## Computed lattice parameter a, Young's modulus and elastic constant C44 of crystals with the rock-salt structure

Gathered in the table are 10 crystals with the rock-salt structure, together with their lattice parameter a, Young's modulus and elastic constant C44 as calculated with CP2K 2026.2 using LDA.

```
crystal	a (Å)	Young's modulus (GPa)	C44 (GPa)
SiC	4.00	544	354
ScP	5.21	177	53
YS	5.40	136	25
LaAs	6.08	116	31
YSe	5.63	104	17
ScBi	5.87	94	23
ScTe	5.76	93	18
SiGe	5.14	88	17
LaSb	6.41	87	20
YTe	6.03	75	10
```

The data suggest that the elastic constant C44 is generally higher in crystals whose Young's modulus is higher. A counterexample is provided by YSe, whose Young's modulus is higher than that of LaSb (104 GPa against 87 GPa) while its elastic constant C44 is lower (17 GPa against 20 GPa). Replacing one element by the next heavier member of its group, as in YS 136 GPa, YSe 104 GPa, YTe 75 GPa, lowers the Young's modulus each time. The Young's modulus spans the range from 75 GPa for YTe to 544 GPa for SiC.